Listed below are 8 crystals that contain barium with their band gaps, calculated in Elk at the PBEsol level. The geometries had been relaxed with r2SCAN before the present calculations. The column of mean atomic mass is derived from the formula alone.

| crystal | structure | band gap (eV) | mean atomic mass (u) |
|---|---|---|---|
| BaZrO3 | I4/mcm | 3.1 | 55.3 |
| Ba2TiSnO6 | Fm-3m | 2.9 | 53.7 |
| Ba2SnO4 | I4/mmm | 2.7 | 65.3 |
| BaTiO3 | P4mm | 1.8 | 46.6 |
| Ba2ZrPdO6 | Fm-3m | 1.1 | 56.8 |
| BaAl2C2 | P-3m1 | 0.0 | 43.1 |
| BaAl4 | I4/mmm | 0.0 | 49.1 |
| BaAlSi | P-6m2 | 0.0 | 64.1 |

Splitting the table gives 5 crystals that contain oxygen, with a mean band gap of 2.3 eV. The other crystals average 0.0 eV. No consistent trend connects the band gap with the mean atomic mass here.